## Crystals that contain rubidium and their minimum direct gaps

In this section we compare 13 crystals that contain rubidium. With G0W0@PBEsol in VASP, we calculate their minimum direct gaps, which the table lists. We first relax all structures with PBEsol and then carry out the calculations on them. We do not calculate the mean atomic mass. We take it from the formula of each crystal.

```
crystal               mean atomic mass (u)  minimum direct gap (eV)
RbKTiCl6 (F-43m)                      42.8                     4.71
Rb2InAgF6 (Fm-3m)                     50.8                     4.38
Rb2AlAuF6 (Fm-3m)                     50.9                     4.37
RbF (rock salt)                       52.2                     9.16
Rb2TeCl6 (Fm-3m)                      56.8                     4.34
RbCl (CsCl type)                      60.5                     7.76
Rb2S (antifluorite)                   67.7                     4.01
CsRbClF (P4/mmm)                      68.2                     7.48
RbScSe2 (R-3m)                        72.1                     3.43
Rb2Se (antifluorite)                  83.3                     3.70
RbBiS2 (R-3m)                         89.6                     2.48
RbLaSe2 (R-3m)                        95.6                     3.87
RbAuSe (Cmcm)                        120.5                     3.13
```

Most crystals follow one pattern here: the larger the minimum direct gap, the lower the mean atomic mass. RbF does not follow this trend. Its minimum direct gap is larger than that of RbKTiCl6 (9.16 eV against 4.71 eV), but its mean atomic mass is higher (52.2 u against 42.8 u). We find a further exception in RbCl and Rb2InAgF6. Although RbCl has the larger minimum direct gap (7.76 eV for RbCl, 4.38 eV for Rb2InAgF6), its mean atomic mass of 60.5 u is higher than the 50.8 u of Rb2InAgF6. The largest minimum direct gap we find is that of RbF, 9.16 eV, and the smallest minimum direct gap is that of RbBiS2, 2.48 eV. If we split the table, the 4 crystals that contain fluorine reach a mean minimum direct gap of 6.35 eV, and the rest reach 4.16 eV.